### Calculated mean nearest-neighbour distance, band gap, formation energy and density for crystals of three elements

The table below lists mean nearest-neighbour distance, band gap, formation energy and density for 16 crystals of three elements, calculated with r2SCAN+rVV10 in VASP.

```
crystal                mean nearest-neighbour distance (Å)  band gap (eV)  formation energy (eV/atom)  density (g/cm³)
GaB5N6 (P-62m)                                       1.487          4.007                      -1.107              3.0
Al3B5N8 (Amm2)                                       1.509          2.985                      -1.061              2.4
B3PN2 (P-6m2)                                        1.608          0.254                      -0.160              2.2
ZnPb2H6 (P2_1/c)                                     1.818          1.108                       0.327              6.2
Ga6AsN5 (R32)                                        1.900          0.330                      -0.128              5.2
Al2PN (Amm2)                                         1.929          0.587                      -0.591              2.7
CaIn2C2 (P2/m)                                       2.268          0.000                       0.742              5.4
NbW3S8 (Pmm2)                                        2.415          0.000                      -1.045              6.8
ZrSnS4 (C2/m)                                        2.558          0.329                      -1.155              4.0
Zr2TiSi2 (P4/mbm)                                    2.594          0.000                      -0.912              5.4
Nb3V3Ru2 (R3m)                                       2.640          0.000                      -0.234              8.8
YAlPd (P-62m)                                        2.762          0.000                      -0.911              6.2
CdHgI4 (P-4m2)                                       2.818          1.858                      -0.759              5.6
Cd2TeSe (P4/nmm)                                     2.822          0.000                      -0.495              7.0
SnTeSe (P6_3mc)                                      2.918          0.000                      -0.068              6.5
LaPdSn (half-Heusler)                                2.959          0.000                      -0.867              7.6
```

Among these crystals the density is highest for Nb3V3Ru2 (8.8 g/cm³) and lowest for B3PN2 (2.2 g/cm³). In general, the mean nearest-neighbour distance is larger where the density is higher. ZnPb2H6 and ZrSnS4 do not follow the tendency. The density is 6.2 g/cm³ for ZnPb2H6 and 4.0 g/cm³ for ZrSnS4, so higher for ZnPb2H6, while the mean nearest-neighbour distance of ZnPb2H6 (1.818 Å) is smaller than that of ZrSnS4 (2.558 Å). The 3 crystals that contain boron have a mean density of 2.5 g/cm³. The others have a mean of 6.0 g/cm³.